### Calculated minimum optical phonon frequency, density, lattice parameter a and band gap of crystals of space group R3m that contain sulfur

The values in the table are the minimum optical phonon frequency, density, lattice parameter a and band gap of 8 crystals of space group R3m that contain sulfur, each calculated with PBE+D3(BJ) in GPAW.

| crystal | min. optical phonon at Γ (cm⁻¹) | density (g/cm³) | a (Å) | band gap (eV) |
|---|---|---|---|---|
| InS | 45.7 | 4.699 | 3.871 | 0.8 |
| SbAsTe2S | 48.2 | 6.103 | 4.011 | 0.3 |
| GaInS2 | 56.5 | 4.362 | 3.728 | 0.9 |
| GaS | 69.6 | 3.894 | 3.608 | 1.5 |
| CeZrS2O2 | 88.7 | 5.007 | 3.778 | 1.1 |
| WTeS | 153.6 | 9.389 | 3.320 | 0.5 |
| MoSeS | 206.2 | 6.271 | 3.215 | 0.7 |
| WS2 | 296.3 | 7.910 | 3.156 | 0.9 |

Among these crystals, WS2 had the highest minimum optical phonon frequency, at 296.3 cm⁻¹, and InS the lowest, at 45.7 cm⁻¹. Where the minimum optical phonon frequency was higher, the lattice parameter a was usually smaller. A counterexample came from SbAsTe2S and InS: with 48.2 cm⁻¹ the minimum optical phonon frequency of SbAsTe2S was higher than the 45.7 cm⁻¹ of InS, but its lattice parameter a of 4.011 Å was larger than 3.871 Å.